**Films with (11-20) faces that contain tellurium: ionisation energy, minimum direct gap and electron affinity**

The table lists the ionisation energy, minimum direct gap and electron affinity of 11 films with (11-20) faces that contain tellurium, calculated with HSE06 in VASP. We use crystal structures that PBEsol relaxed beforehand.

```
crystal	crystal structure	film	ionisation energy (eV)	minimum direct gap (eV)	electron affinity (eV)
ZnCdTe2(11-20)	P3m1	4.4 Å	6.093	3.3	2.8
Cd2TeS(11-20)	P3m1	4.3 Å	6.315	3.2	3.1
HgZnTe2(11-20)	P3m1	8.9 Å	5.665	2.0	3.6
Cd2HgTe2Se(11-20)	P3m1	6.7 Å	5.695	1.9	3.8
LiSbTe2(11-20)	R-3m	4.3 Å	4.933	1.9	3.3
GeSnTeS(11-20)	R3m	4.2 Å	5.222	1.8	3.6
CdHgTeS(11-20)	R3m	8.7 Å	5.865	1.7	4.2
Ge2TeS(11-20)	R3m	8.0 Å	5.056	1.3	3.9
GeSnTeSe(11-20)	R3m	8.3 Å	4.863	1.1	3.9
GeTe(11-20)	R3m	6.2 Å	4.973	1.1	4.2
GeSn4Te5(11-20)	R-3m	4.4 Å	4.631	1.0	3.6
```

In most cases, a crystal with a larger minimum direct gap also shows a higher ionisation energy. Compare LiSbTe2(11-20) with CdHgTeS(11-20): the minimum direct gap is 1.9 eV for LiSbTe2(11-20) and 1.7 eV for CdHgTeS(11-20), while the ionisation energy is 4.933 eV and 5.865 eV. So the crystal with the larger minimum direct gap here has the lower ionisation energy. The 5 crystals that contain germanium have a mean minimum direct gap of 1.3 eV, the others a mean of 2.3 eV.